# Calculated distance to the site's neighbours, change in volume per atom and density of states near the Fermi level for point defects in crystals that contain molybdenum

The following table gives the distance to the site's neighbours, change in volume per atom and density of states near the Fermi level for 8 point defects in crystals that contain molybdenum. These values come from r2SCAN calculations carried out in the unnamed code.

\begin{tabular}{lrrrrr}
\hline
crystal & crystal structure & defect & mean distance to neighbours (Å) & change in volume (\%) & DOS within 0.4 eV of the Fermi level (states/eV per atom) \\
\hline
V2W2MoC3N2 & Cm & 11.1\% S & 2.272 & 2.87 & 0.19 \\
HfNb3Mo2N6 & P3m1 & Bi-doped, cell of 48 atoms & 2.377 & 2.17 & 0.35 \\
W3MoSi8 & C2/m & Sn-doped, cell of 36 atoms & 2.703 & 1.93 & 0.10 \\
MoP & WC type & Na-doped, cell of 36 atoms & 2.554 & 1.39 & 0.37 \\
WMoN2 & P-3m1 & Hf-doped, cell of 36 atoms & 2.190 & 1.09 & 0.41 \\
PtMo3 & Pm-3n & Nb-doped, cell of 32 atoms & 2.921 & 0.51 & 0.96 \\
WMo & C2/m & Ta-doped, cell of 24 atoms & 2.759 & 0.47 & 0.49 \\
WMo4 & C2/m & 3.57\% Ta & 2.756 & 0.35 & 0.53 \\
\hline
\end{tabular}

Crystals with a higher density of states near the Fermi level tend to have a smaller change in volume per atom. The trend does not hold for V2W2MoC3N2 with 11.1% S and Sn-doped W3MoSi8. Although the density of states near the Fermi level of V2W2MoC3N2 with 11.1% S is higher (0.19 states/eV per atom compared with 0.10 states/eV per atom), its change in volume per atom is larger, at 2.87 % against 1.93 %. For the 3 crystals that contain nitrogen, the mean change in volume per atom is 2.04 %. The remaining crystals average 0.93 %.